The values of bulk modulus and maximum atomic spin moment below were calculated, not measured. They cover 6 crystals of two elements and were obtained with vdW-DF-cx in SIESTA.

| crystal | structure | bulk modulus (GPa) | max. spin moment of an atom (μB) |
|---|---|---|---|
| NiCl2 | R-3m | 30.28 | 1.4 |
| NiCl2 | CdI2 type | 31.56 | 1.4 |
| Fe3Pt | Cu3Au type | 173.57 | 2.6 |
| AlCo | CsCl type | 180.66 | 0.0 |
| FeRh | CsCl type | 204.54 | 3.2 |
| VFe | CsCl type | 246.87 | 0.9 |

No clear pattern links the bulk modulus to the maximum atomic spin moment in this set. For the bulk modulus, NiCl2 (R-3m) marks the low end of the table and VFe the high end.